### Crystals that contain sulfur: calculated effective electron mass, minimum direct gap and volume per atom

The effective electron mass, minimum direct gap and volume per atom shown here for 6 crystals that contain sulfur were obtained by calculation, with TM as the method and VASP as the program. The mean atomic mass is not a calculated result. It follows directly from the formula.

```
crystal           electron mass (mₑ)  mean atomic mass (u)  minimum direct gap (eV)  volume per atom (Å³)
In2Se2S (Cm)                   0.132                 83.93                     0.51                  27.6
Ga2CuPS2 (I-4m2)               0.164                 49.68                     0.59                  19.0
Al2Se2S (Cm)                   0.384                 48.79                     1.39                  23.2
LiInS2 (R-3m)                  0.475                 46.47                     2.10                  18.3
LiInS2 (I-42d)                 0.306                 46.47                     2.43                  22.3
Al4SeC2S (I-4)                 0.314                 30.37                     1.46                  15.6
```

The minimum direct gap and the mean atomic mass tend to run against each other. Where the minimum direct gap is larger, the mean atomic mass is mostly lower. One exception is LiInS2 (I-42d) compared with Al4SeC2S. Although the minimum direct gap of LiInS2 (I-42d) is larger, at 2.43 eV against 1.46 eV, its mean atomic mass of 46.47 u is higher than the 30.37 u of Al4SeC2S.